The values below were calculated, not measured. They cover surface energy and mean nearest-neighbour distance for 9 films that contain germanium and were obtained with PET-OMat-S+D3(BJ) in UPET 0.3.1.

| crystal | crystal structure | film | surface energy (J/m²) | mean nearest-neighbour distance (Å) |
|---|---|---|---|---|
| Si2GeN4(010) | P2_1/m | 7.5 Å | 2.774 | 1.7087 |
| Ge2SiN4(010) | P2_1/m | 6.0 Å | 2.414 | 1.7297 |
| Si3GeO8(001) | Immm | 9.1 Å | 1.503 | 1.7588 |
| SiGeO4(100) | P-42_1m | 8.7 Å | 1.309 | 1.7752 |
| ZnGeO3(11-20) | R3c | 7.6 Å | 1.297 | 1.8443 |
| GeSnO4(100) | Cmmm | 6.5 Å | 1.129 | 1.9065 |
| ZnGeP2(110) | I-42d | 3.9 Å | 0.870 | 2.2718 |
| Zr2Pt2SiGe(11-20) | R3m | 6.5 Å | 2.302 | 2.5582 |
| In2GeTe(110) | I-42d | 4.5 Å | 0.454 | 2.7173 |

The highest surface energy was found for Si2GeN4(010), at 2.774 J/m². The lowest surface energy was that of In2GeTe(110), at 0.454 J/m². A tendency showed between surface energy and mean nearest-neighbour distance: as one rose, the other mostly fell. The comparison of Zr2Pt2SiGe(11-20) with ZnGeO3(11-20) ran the other way. With 2.302 J/m² against 1.297 J/m², Zr2Pt2SiGe(11-20) had the higher surface energy, yet its mean nearest-neighbour distance of 2.5582 Å was larger than the 1.8443 Å of ZnGeO3(11-20). A mean surface energy of 2.060 J/m² was found for the 5 crystals that contain silicon, and of 0.938 J/m² for the others.